### Crystals with the zinc-blende structure: Poisson's ratio, shear modulus, band gap and lattice parameter a

The table lists the Poisson's ratio, shear modulus, band gap and lattice parameter a of 10 crystals with the zinc-blende structure. All values were calculated with PBEsol in Quantum ESPRESSO.

| crystal | Poisson's ratio | shear modulus (GPa) | band gap (eV) | a (Å) |
|---|---|---|---|---|
| SiC | 0.171 | 187 | 1.24 | 4.3561 |
| BeO | 0.215 | 153 | 6.71 | 3.8029 |
| TiN | 0.326 | 85 | 0.00 | 4.5504 |
| SiGe | 0.217 | 57 | 0.46 | 5.5372 |
| SiSn | 0.242 | 38 | 0.48 | 5.9864 |
| NiN | 0.441 | 29 | 0.00 | 4.2653 |
| GePb | 0.314 | 18 | 0.00 | 6.3202 |
| CuI | 0.346 | 17 | 1.17 | 5.9365 |
| CdO | 0.430 | 15 | 0.00 | 5.0664 |
| AgBr | 0.449 | 4 | 0.89 | 6.1412 |

For Poisson's ratio, AgBr stands at the top with 0.449. SiC stands at the bottom with 0.171. In most cases, a higher shear modulus goes with a lower Poisson's ratio.

TiN and SiSn go against this trend. The shear modulus of TiN is higher (85 GPa against 38 GPa). Yet its Poisson's ratio is higher: 0.326 against 0.242. For the 3 crystals that contain silicon, the Poisson's ratio averages 0.210. The remaining crystals average 0.360.